### Results for crystals that contain sulfur: density and mean nearest-neighbour distance

We calculate the density and mean nearest-neighbour distance of 6 crystals that contain sulfur with PBE+D3(BJ) in VASP, and the table below gives the results. The formula alone gives the mean atomic mass, so this column is not a calculated result.

| crystal | density (g/cm³) | mean nearest-neighbour distance (Å) | mean atomic mass (u) |
|---|---|---|---|
| ZrNbMo4S12 (Cm) | 4.94 | 2.4114 | 53 |
| Ti3SnS8 (P-3m1) | 3.72 | 2.4396 | 43 |
| VMoTeS3 (Pmn2_1) | 5.53 | 2.4126 | 62 |
| HgSbS3 (P-1) | 5.44 | 2.3931 | 84 |
| TiSn3Se3S5 (Pm) | 4.91 | 2.5614 | 67 |
| VRe3Se3S5 (P3m1) | 8.00 | 2.4080 | 84 |

Sorting the rows by density shows that the mean nearest-neighbour distance mostly drops along the way, so a higher density tends to mean a smaller mean nearest-neighbour distance. VMoTeS3 and ZrNbMo4S12 go against this tendency: VMoTeS3 has the higher density (5.53 g/cm³ against 4.94 g/cm³), yet its mean nearest-neighbour distance is larger, 2.4126 Å against 2.4114 Å. The mean nearest-neighbour distance ranges from 2.3931 Å for HgSbS3 to 2.5614 Å for TiSn3Se3S5.